**Aluminium vacancies: outward shift of the neighbours, defect formation energy, maximum shift of a host atom and density of states near the Fermi level**

This table holds calculated values of the outward shift of the neighbours, defect formation energy, maximum shift of a host atom and density of states near the Fermi level for 11 aluminium vacancies. The calculations were done in VASP 6.6.1 at the r2SCAN level.

```
crystal    crystal structure                                                defect  mean outward shift of neighbours (Å)  defect formation energy (eV)  max. shift of a host atom (Å)  DOS within 0.4 eV of the Fermi level (states/eV per atom)
Nb6AlGa                 Pm-3                          Al vacancy, cell of 31 atoms                                   0.0                         4.108                           0.03                                                       1.20
V2AlC               P6_3/mmc                          Al vacancy, cell of 31 atoms                                   0.0                         3.156                           0.07                                                       0.60
Ti2NbAl9                C2/m            Al vacancy (site 2 of 4), cell of 23 atoms                                   0.0                         2.981                           0.09                                                       0.49
MgAl2                   Cmmm            Al vacancy (site 3 of 3), cell of 35 atoms                                   0.0                         0.862                           0.27                                                       0.40
TiTaAl6               P4/mmm  Al vacancy (next to 8 Al and 4 Ti), cell of 31 atoms                                   0.0                         2.434                           0.04                                                       0.39
Al                  P6_3/mmc            Al vacancy (site 2 of 2), cell of 35 atoms                                   0.0                         0.828                           0.04                                                       0.38
TiAl6W                  Cmmm            Al vacancy (site 3 of 3), cell of 31 atoms                                   0.0                         1.741                           0.08                                                       0.34
AlGa2Sb2P               P3m1                          Al vacancy, cell of 23 atoms                                  -0.3                         2.405                           0.30                                                       0.29
HfAl3                 I4/mmm            Al vacancy (site 1 of 3), cell of 31 atoms                                   0.0                         1.695                           0.05                                                       0.26
MgAlB4                  Immm                          Al vacancy, cell of 23 atoms                                   0.0                         2.022                           0.04                                                       0.20
AlBSb2                   R3m                          Al vacancy, cell of 27 atoms                                  -0.3                         1.059                           0.41                                                       0.18
```

Among these crystals, the Al vacancy in AlBSb2 has the largest maximum shift of a host atom, at 0.41 Å, and the Al vacancy in Nb6AlGa the smallest maximum shift of a host atom, at 0.03 Å. There is a general tendency for the maximum shift of a host atom to be smaller in crystals whose outward shift of the neighbours is larger.

We treat the defects as neutral, and we take the pure elements as the reservoir for atoms that are added or removed.